**Table of change in volume per atom and distance to the site's neighbours for point defects in crystals that contain phosphorus**

This table holds the change in volume per atom and distance to the site's neighbours that I calculated for 17 point defects in crystals that contain phosphorus. The calculations were done with PBE in SIESTA 5.4.2.

```
crystal,crystal structure,defect,change in volume (%),mean distance to neighbours (Å)
In5Bi2P3,I-4m2,20% Si,-5.082,2.58
Pt3PO4F3,R3,12.5% N,-1.034,1.81
BeGeAsP,R3m,25% S,-0.867,2.26
In5AsP4,I-4m2,10% Cd,-0.350,2.59
AlP,wurtzite,12.5% S,-0.232,2.47
AlInP2,P3m1,16.7% Zn,-0.181,2.44
Zn3P2S8,P-4n2,"Al-doped, cell of 26 atoms",-0.010,2.30
Ca4P2O,I4/mmm,"N-doped, cell of 35 atoms",0.600,2.27
Ga4As3P,Cm,25% Si,0.725,2.45
Ga5Bi3P2,Imm2,20% Si,0.753,2.74
AlIn2SbP2,P3m1,"Sn-doped, cell of 36 atoms",0.791,2.66
CuPdP,P-62m,16.7% S,1.018,2.57
Ga2In5P7,Imm2,"Sn-doped, cell of 28 atoms",1.294,2.63
AlGa5P2N4,P3m1,8.33% O,1.542,2.14
LiCu2P2,I4/mmm,25% S,2.903,2.42
BPS4,I-4,"Si-doped, cell of 30 atoms",3.119,2.16
GaIn3P4,Amm2,25% Se,7.811,2.72
```

In this table, knowing the change in volume per atom of a crystal tells me little about its distance to the site's neighbours. I find the largest change in volume per atom for GaIn3P4 with 25% Se (7.811 %) and the smallest for In5Bi2P3 with 20% Si (-5.082 %).